### Calculated mean nearest-neighbour distance, formation energy and minimum direct gap of crystals of space group Fd-3m

The following table contains calculated mean nearest-neighbour distance, formation energy and minimum direct gap for 7 crystals of space group Fd-3m. The calculations were done with PBEsol in ABINIT.

```json
[
  {"crystal": "TiO2", "mean nearest-neighbour distance (Å)": 1.80, "formation energy (eV/atom)": -3.0367, "minimum direct gap (eV)": 3.35},
  {"crystal": "Y2Hf2O7", "mean nearest-neighbour distance (Å)": 2.11, "formation energy (eV/atom)": -3.6355, "minimum direct gap (eV)": 3.16},
  {"crystal": "NaTaO3", "mean nearest-neighbour distance (Å)": 2.10, "formation energy (eV/atom)": -2.6281, "minimum direct gap (eV)": 3.15},
  {"crystal": "GeO2", "mean nearest-neighbour distance (Å)": 1.72, "formation energy (eV/atom)": -1.5164, "minimum direct gap (eV)": 2.86},
  {"crystal": "SnO2", "mean nearest-neighbour distance (Å)": 1.92, "formation energy (eV/atom)": -1.1596, "minimum direct gap (eV)": 1.50},
  {"crystal": "Hf3N4", "mean nearest-neighbour distance (Å)": 2.10, "formation energy (eV/atom)": -1.7835, "minimum direct gap (eV)": 0.99},
  {"crystal": "Zr3N4", "mean nearest-neighbour distance (Å)": 2.12, "formation energy (eV/atom)": -1.6646, "minimum direct gap (eV)": 0.68}
]
```

The lowest formation energy in this set is that of Y2Hf2O7 (−3.6355 eV/atom), and the highest is that of SnO2 (−1.1596 eV/atom). In general, the formation energy is lower where the minimum direct gap is larger, though not in every case. For GeO2 and Hf3N4, the trend is reversed: GeO2 has the larger minimum direct gap of the two (2.86 eV and 0.99 eV), but the formation energy of GeO2 (−1.5164 eV/atom) is higher than that of Hf3N4 (−1.7835 eV/atom). Although their minimum direct gaps are almost equal, at 3.16 eV for Y2Hf2O7 and 3.15 eV for NaTaO3, the formation energy differs clearly: −3.6355 eV/atom against −2.6281 eV/atom.